Calculated values of elastic constant C44, elastic constant C13, elastic constant C11 and mean nearest-neighbour distance for crystals that contain scandium

The following table contains the calculated elastic constant C44, elastic constant C13, elastic constant C11 and mean nearest-neighbour distance for 19 crystals that contain scandium. All values were obtained with SevenNet-l3i5+D3(BJ) in SevenNet 0.13.0.

```
crystal,structure,C44 (GPa),C13 (GPa),C11 (GPa),mean nearest-neighbour distance (Å)
Sc2Te3,R-3m,19.04,18.92,54.4,2.861
La5ScO9,R3,48.91,53.28,167.6,2.269
Sc4InN5,I4/mmm,120.05,118.42,380.9,2.231
LaScF6,P-3m1,20.82,23.27,132.0,2.221
LaY2ScO6,R3,56.78,84.67,258.6,2.178
YScF6,P-3m1,28.65,25.72,158.7,2.169
Sr2ScNbO6,P4/mmm,60.22,72.78,316.8,2.149
LaScFeBiO6,R3,60.29,24.16,195.0,2.104
La2ScAlO6,P4/mmm,53.96,121.47,335.0,2.073
Sc2AlBiO6,P-6m2,47.97,89.80,188.1,2.041
Sc2GaInN4,P-42m,63.43,125.51,183.4,2.037
LaYScAlO6,R3,51.76,85.52,280.4,2.026
YSc2AlO6,P-6m2,66.76,103.31,249.5,2.022
LaSc2AlO6,R3,68.13,97.97,310.1,2.004
ScZrTiTaO8,I-4,29.83,127.70,350.2,1.976
LaScTaNbO8,I-4,15.57,86.05,148.6,1.969
LaScTa2O8,I-4,12.78,84.97,171.0,1.967
ScAlO3,R3c,100.72,112.06,372.3,1.918
ScBe2N2Cl,P-6m2,47.45,76.68,287.0,1.913
```

On the whole, the elastic constant C44 and the elastic constant C11 rose together: crystals whose elastic constant C44 was higher mostly also had a higher elastic constant C11. An exception was Sc2GaInN4, whose elastic constant C44 of 63.43 GPa exceeded the 29.83 GPa of ScZrTiTaO8, while its elastic constant C11 of 183.4 GPa was lower than the 350.2 GPa of ScZrTiTaO8. Among these crystals, the elastic constant C44 reached its maximum of 120.05 GPa for Sc4InN5 and its minimum of 12.78 GPa for LaScTa2O8. A mean elastic constant C44 of 19.39 GPa was found for the 3 crystals that contain tantalum, against 57.18 GPa for the others.